**The surface energy and ionisation energy of films with (11-20) faces**

This section records the surface energy and ionisation energy calculated for 13 films with (11-20) faces. All values came from r2SCAN calculations carried out in the unnamed code.

```
crystal             crystal structure    film  surface energy (J/m²)  ionisation energy (eV)
CsCd4As3(11-20)                  R-3m   6.7 Å                   0.43                    4.11
Zn2Cd3Te3S2(11-20)                R3m   4.3 Å                   0.19                    5.86
Mg2ZnO3(11-20)                  P-3m1   7.5 Å                   2.21                    4.79
Zn2Cd2HgS5(11-20)                 R3m   6.0 Å                   0.40                    6.24
Zn2SeS(11-20)                    P3m1   9.7 Å                   0.41                    6.12
BP(11-20)                    wurtzite   6.3 Å                   1.72                    5.87
Li2ClF(11-20)                    P3m1   7.1 Å                   0.07                    7.57
KYS2(11-20)                      R-3m   4.1 Å                   0.59                    5.56
GaInSb2(11-20)                   P3m1   6.8 Å                   0.43                    5.12
HfMoN2(11-20)                   P-6m2   4.5 Å                   1.68                    3.62
Mg4Se3S(11-20)                  P-6m2   6.7 Å                   0.50                    5.75
GaInS3(11-20)                     R3c  12.7 Å                   0.12                    6.93
GaBSb2(11-20)                     R3m   8.0 Å                   0.51                    4.82
```

The ionisation energy ranged from 3.62 eV for HfMoN2(11-20) to 7.57 eV for Li2ClF(11-20). On the whole, where the surface energy was higher, the ionisation energy was lower. This tendency did not hold for BP(11-20) and CsCd4As3(11-20). Although BP(11-20) had the higher surface energy (1.72 J/m² against 0.43 J/m²), its ionisation energy of 5.87 eV was higher than the 4.11 eV of CsCd4As3(11-20).